### Debye temperature, Young's modulus and Poisson's ratio computed for crystals of space group P4/mmm

The table lists Debye temperature, Young's modulus and Poisson's ratio for 13 crystals of space group P4/mmm, calculated with PBEsol in VASP.

| crystal | elastic Debye temperature (K) | Young's modulus (GPa) | Poisson's ratio |
|---|---|---|---|
| CsBi | 159.5 | 47 | 0.185 |
| Mg4SiGe | 487.8 | 104 | 0.186 |
| Sr2TeSe | 234.1 | 62 | 0.241 |
| NaLaSi2O6 | 784.2 | 346 | 0.247 |
| LaScAl2O6 | 737.0 | 319 | 0.249 |
| Sr2ZrSnO6 | 553.1 | 235 | 0.259 |
| MgPbSe2 | 254.2 | 82 | 0.259 |
| Sr2LiAuO4 | 381.3 | 130 | 0.277 |
| NbCoRu2 | 489.3 | 348 | 0.296 |
| AgRu3 | 427.0 | 302 | 0.298 |
| RbCu4S3 | 271.3 | 61 | 0.306 |
| Ta2Cu | 255.5 | 144 | 0.365 |
| NiAu2Sn | 173.4 | 70 | 0.422 |

The highest Poisson's ratio in the table belongs to NiAu2Sn (0.422), the lowest to CsBi (0.185). No clear relation between Young's modulus and Poisson's ratio is seen in this table.